**Crystals that contain sulfur and their band gaps**

For 9 crystals that contain sulfur, this entry gives band gaps as obtained from HSEsol calculations in VASP. Structural relaxation preceded these calculations and was done with HSE06+D3. Mean atomic masses in the table come directly from the formulas, not from the calculations.

```
crystal   structure  band gap (eV)  mean atomic mass (u)
ZrS2      CdI2 type          1.717                    52
Zr2Se3S       P-3m1          1.030                    75
MoS2       P6_3/mmc          1.503                    53
Zr2SeS3       P-3m1          1.360                    60
ZrSeS          P2/m          1.069                    67
CSO             R3m          6.130                    20
Mo4Se7S         R3m          1.431                    81
SbS2           C2/m          1.394                    62
W2TeSe2S       P3m1          1.099                   114
```

Crystals with a larger band gap tend to have a lower mean atomic mass. Against the trend, Mo4Se7S combines a larger band gap than Zr2SeS3 (1.431 eV versus 1.360 eV) with a higher mean atomic mass (81 u versus 60 u).